Below you will find 8 crystals that contain potassium. Their elastic constant C44, elastic constant C13 and formation energy were calculated with PBEsol, and VASP 6.6.1 was the program used.

```
crystal               C44 (GPa)  C13 (GPa)  formation energy (eV/atom)
CsKMgTe2 (P-4m2)            5.2         15                      -0.706
K3CdH5 (I4/mcm)            15.5         12                      -0.193
KMgAs (P6_3mc)              2.5          5                      -0.466
K3Cu3Sb2 (R-3m)            14.8         14                      -0.179
KMnAgS2 (I-4m2)             6.2         17                      -0.610
K3Mo2ClO7 (P6_3/mmc)        8.6         18                      -2.100
CsKMgS2 (P-4m2)             9.0         19                      -0.852
Rb2KAu3Sb2 (R-3m)           7.7         14                      -0.397
```

Among these crystals, K3Cu3Sb2 has the highest formation energy (-0.179 eV/atom). The lowest value, -2.100 eV/atom, is found for K3Mo2ClO7. Next, compare elastic constant C13 and formation energy. In this table, a higher elastic constant C13 usually goes along with a lower formation energy. Not every pair follows it. Compare K3Cu3Sb2 and KMgAs: the elastic constant C13 of K3Cu3Sb2 is 14 GPa, that of KMgAs is 5 GPa, but for the formation energy we find -0.179 eV/atom for K3Cu3Sb2 and -0.466 eV/atom for KMgAs, so the formation energy of K3Cu3Sb2 is higher.